## Defect formation energy and maximum gap near the Fermi level for a set of nitrogen vacancies

The following 7 nitrogen vacancies are listed with their defect formation energy and maximum gap near the Fermi level, as calculated with PBEsol in the program VASP 6.6.1.

| crystal | crystal structure | defect | defect formation energy (eV) | max. gap near the Fermi level (eV) |
|---|---|---|---|---|
| AlIn3N4 | P-43m | N vacancy, cell of 31 atoms | 2.02 | 1.408 |
| LiNO3 | R-3c | N vacancy, cell of 39 atoms | 2.96 | 1.065 |
| Ge3N4 | P31c | N vacancy (site 1 of 4), cell of 27 atoms | 2.89 | 0.898 |
| Y2Sc2AlN5 | R-3m | N vacancy (next to 6 Sc), cell of 29 atoms | 3.53 | 0.651 |
| Sc4AlN5 | C2/m | N vacancy (next to 2 Al and 4 Sc), cell of 29 atoms | 3.25 | 0.530 |
| Sc4InN5 | I4/m | N vacancy (next to 1 In and 5 Sc), cell of 29 atoms | 3.01 | 0.434 |
| ScAlN2 | Cmmm | N vacancy (next to 2 Al and 4 Sc), +1.6% biaxial strain in the (110) plane, cell of 31 atoms | 3.68 | 0.289 |

Of the crystals in the table, the N vacancy in ScAlN2 has the highest defect formation energy at 3.68 eV, and the N vacancy in AlIn3N4 has the lowest, at 2.02 eV. Crystals with a higher defect formation energy tend to have a smaller maximum gap near the Fermi level. One counterexample is the N vacancy in Y2Sc2AlN5, whose defect formation energy of 3.53 eV is higher than that of the N vacancy in Sc4InN5 (3.01 eV), although its maximum gap near the Fermi level, 0.651 eV, is larger than the 0.434 eV of the N vacancy in Sc4InN5. The defect formation energy does not settle the maximum gap near the Fermi level, as the N vacancy in LiNO3 and the N vacancy in Sc4InN5 show. Their defect formation energy is close (2.96 eV against 3.01 eV), while their maximum gap near the Fermi level is 1.065 eV against 0.434 eV.

The energies assume neutral defects and take the pure elements as the source and sink of the exchanged atoms.